How crystals of space group C2/m differ in density and band gap

For 18 crystals of space group C2/m, the density and band gap shown below come from calculations with rev-vdW-DF2, run in Quantum ESPRESSO. Unlike the other columns, the mean atomic mass needs no calculation, since the formula alone fixes it.

```
crystal,density (g/cm³),band gap (eV),mean atomic mass (u)
GeP,4.2,0.364,51.8
PtSbSe3,8.0,0.000,110.8
SiSeI2,4.7,0.000,90.2
Bi2TeSeS,7.3,0.201,131.3
SiSI2,4.1,0.000,78.5
SiTeI2,5.0,0.000,102.4
SnPbCl4,4.4,2.434,78.0
SnBiSbTe4,6.8,0.179,137.1
Zr3HfS8,4.4,0.738,59.1
RhAsSe3,6.1,0.000,82.9
Zr2TiWSe8,6.4,0.000,87.2
O,2.2,1.101,16.0
NiAsSe3,5.8,0.000,74.1
TeBr,5.2,0.613,103.8
GeSnCl4,3.3,2.317,55.5
InCuI4,5.7,0.000,114.3
TiPtSe3S,6.7,0.000,85.3
HfPtSe4,8.1,0.000,114.9
```

As a rule, density and mean atomic mass rise together in this table. Not every pair fits. With a density of 6.1 g/cm³, RhAsSe3 is ahead of SiTeI2 at 5.0 g/cm³, but its mean atomic mass of 82.9 u is lower than the 102.4 u of SiTeI2. The explanation is space. Each atom of SiTeI2 occupies 33.7 Å³, compared with 22.7 Å³ in RhAsSe3, and that more than offsets the greater mass of its atoms. The density climbs steadily along SiSI2 4.1 g/cm³, SiSeI2 4.7 g/cm³, SiTeI2 5.0 g/cm³, where one element is swapped for the next one down its group. Looking at density alone, HfPtSe4 leads with 8.1 g/cm³, and O trails with 2.2 g/cm³.